## Table of volume per atom, bulk modulus and longitudinal speed of sound for crystals of space group C2

This table holds 14 crystals of space group C2. For each one it gives the volume per atom, bulk modulus and longitudinal speed of sound, as calculated with PET-MAD-S 1.6 in UPET 0.3.1.

```
crystal        volume per atom (Å³)  bulk modulus (GPa)  longitudinal speed of sound (km/s)
Mg3ZnSi2Sn2N8                  12.1               155.2                               7.624
Nb4AsN3                        12.7               244.7                               7.329
MgZn3Si2Sn2N8                  11.9               165.9                               7.229
TaNbN2                         11.5               270.2                               6.761
Ga4N3F3                        10.7               149.1                               6.411
Nb4P4SeS3                      16.6               131.4                               6.279
Ta4As3P                        16.9               162.0                               4.927
Al2In2Se5S                     22.5                75.5                               4.672
Al3Ga2InSb4P2                  26.9                56.7                               4.666
In2Cu2SeS3                     22.0                66.6                               4.410
Ga3In2As5                      24.9                58.9                               4.390
Mg10InTl                       22.7                40.3                               4.341
CuAg5As2S8                     21.9                56.8                               3.936
ZnGa4CdSe8                     25.2                39.4                               3.716
```

In most cases, a crystal with a higher bulk modulus has a smaller volume per atom. This is a tendency, not a law. Among the departures from this tendency is Nb4AsN3. Its bulk modulus of 244.7 GPa exceeds the 149.1 GPa of Ga4N3F3, whereas its volume per atom (12.7 Å³) is larger than the 10.7 Å³ found for Ga4N3F3.

Al3Ga2InSb4P2 has the largest volume per atom in the table, 26.9 Å³. Ga4N3F3 has the smallest, 10.7 Å³. Group the crystals that contain nitrogen. There are 5 of them, with a mean volume per atom of 11.8 Å³. The others average 22.2 Å³.